The following table gives the maximum shift of a host atom and defect formation energy of 14 nitrogen interstitials. Every value in it was calculated with PBEsol in VASP 6.6.1.

```
crystal   crystal structure                                                                    defect  max. shift of a host atom (Å)  defect formation energy (eV)
TaNb2N3               P-6m2                                          N interstitial, cell of 25 atoms                           0.67                          4.79
Ga2In3N5                R3m                                          N interstitial, cell of 31 atoms                           0.65                          2.90
Ti3Ag              P6_3/mmc                                          N interstitial, cell of 25 atoms                           0.04                         −4.49
B2PN                     Cm                                          N interstitial, cell of 37 atoms                           0.48                          2.35
SrAl4                I4/mmm                                          N interstitial, cell of 26 atoms                           0.32                         −1.12
Cu                      hcp  N interstitial, +2% biaxial strain in the (0001) plane, cell of 37 atoms                           0.12                          1.24
Ti2AlCu              P4/mmm                                          N interstitial, cell of 33 atoms                           0.10                         −2.61
ZrTiN2                 R-3m                                          N interstitial, cell of 29 atoms                           0.65                          3.66
PdSbSe                P2_13                                          N interstitial, cell of 25 atoms                           0.34                          2.75
AlGaInN3               P3m1                                          N interstitial, cell of 25 atoms                           0.68                          2.95
Ca6MnN5            P6_3/mcm                                          N interstitial, cell of 25 atoms                           0.34                         −0.48
TiTaAl6              P4/mmm                                          N interstitial, cell of 33 atoms                           0.08                         −0.63
HfTi2N3              I4/mmm                                          N interstitial, cell of 31 atoms                           0.66                          2.84
W2B                  I4/mcm                                          N interstitial, cell of 25 atoms                           0.30                          2.11
```

Where the defect formation energy is higher, the maximum shift of a host atom is mostly larger as well. Not every pair fits. For the N interstitial in Cu and the N interstitial in SrAl4 the defect formation energy is 1.24 eV and −1.12 eV, the maximum shift of a host atom 0.12 Å and 0.32 Å, so the N interstitial in Cu has the smaller maximum shift of a host atom in spite of its higher defect formation energy. At one end of the range in maximum shift of a host atom stands the N interstitial in AlGaInN3 with 0.68 Å, at the other the N interstitial in Ti3Ag with 0.04 Å. The mean maximum shift of a host atom is 0.59 Å for the 7 crystals that contain nitrogen and 0.19 Å for all others.

For the defect energies, atoms are exchanged with the pure elements, and the defects are neutral.